## Shear modulus and Debye temperature for a set of crystals that contain gallium

For 8 crystals that contain gallium, I calculated the shear modulus and Debye temperature with r2SCAN+rVV10 in the unnamed code. The results are in the table below.

\begin{tabular}{lrr}
\hline
crystal & shear modulus (GPa) & elastic Debye temperature (K) \\
\hline
Ga2Te2S (Cc) & 16 & 192.9 \\
GaInCu2Se4 (I-42m) & 27 & 255.2 \\
GaCuSe2 (P-4m2) & 31 & 283.3 \\
GaInAs2 (R3m) & 36 & 287.1 \\
GaInAs2 (P-4m2) & 36 & 289.0 \\
GaInAs2 (Amm2) & 36 & 289.9 \\
GaAlP2 (P-4m2) & 54 & 494.6 \\
Sc3GaN4 (Pmmm) & 149 & 813.8 \\
\hline
\end{tabular}

The shear modulus is highest for Sc3GaN4 and lowest for Ga2Te2S, at 149 GPa and 16 GPa. Crystals with a higher Debye temperature tend, on the whole, to have a higher shear modulus as well.